# Calculated lattice parameter c and formation energy of crystals of space group P2_12_12 that contain oxygen

For 6 crystals of space group P2_12_12 that contain oxygen, the table reports the lattice parameter c and formation energy. All entries come from SevenNet-l3i5 calculations that we run in SevenNet 0.13.0.

```
crystal  c (Å)  formation energy (eV/atom)
ZrHfO4    5.81                      −3.426
ZrNbO4    5.80                      −2.807
ZrTiO4    5.73                      −3.140
GeSnO4    5.62                      −1.555
NbAlO4    5.55                      −2.660
ZrSiO4    5.48                      −2.769
```

GeSnO4 has the highest formation energy in the table (−1.555 eV/atom), and ZrHfO4 has the lowest formation energy (−3.426 eV/atom). A larger lattice parameter c mostly goes with a lower formation energy in this set. GeSnO4 and ZrSiO4 illustrate a departure: the lattice parameter c is 5.62 Å for GeSnO4 and 5.48 Å for ZrSiO4, but the formation energy of GeSnO4 (−1.555 eV/atom) is higher than that of ZrSiO4 (−2.769 eV/atom).